Crystals of space group Amm2 that contain nitrogen: volume per atom and formation energy

This table collects calculated values for 12 crystals of space group Amm2 that contain nitrogen. The properties shown are volume per atom and formation energy, and every value comes from r2SCAN+rVV10 calculations in the unnamed code.

```
crystal	volume per atom (Å³)	formation energy (eV/atom)
Ga2PN	18.00	0.03
InBPN	16.95	0.55
Al2PN	16.90	-0.43
GaBPN	15.69	0.13
AlBPN	15.25	-0.21
B4SbN3	15.14	-0.03
InB2PN2	13.82	-0.06
GaB2PN2	13.05	-0.31
AlB2PN2	12.88	-0.54
B2PN	12.56	-0.28
Hf3Ge3N4O6	12.41	-1.87
B4AsN3	11.00	-0.34
```

The formation energy spans a range from −1.87 eV/atom for Hf3Ge3N4O6 up to 0.55 eV/atom for InBPN. These are the lowest and highest values in the table. There is a tendency in the table: where the formation energy is higher, the volume per atom is usually larger as well. It is a tendency, not a strict law, so some crystals may not follow it. We can see an exception when we compare InB2PN2 with Al2PN. InB2PN2 has the higher formation energy (−0.06 eV/atom against −0.43 eV/atom), and yet its volume per atom of 13.82 Å³ is smaller than the 16.90 Å³ of Al2PN. Consider the series AlB2PN2 −0.54 eV/atom, GaB2PN2 −0.31 eV/atom, InB2PN2 −0.06 eV/atom. Only one element changes here, each time to the next one down the same group, and the formation energy goes up at each step. The 9 crystals that contain boron have a mean formation energy of −0.12 eV/atom, while the rest have a mean of −0.76 eV/atom.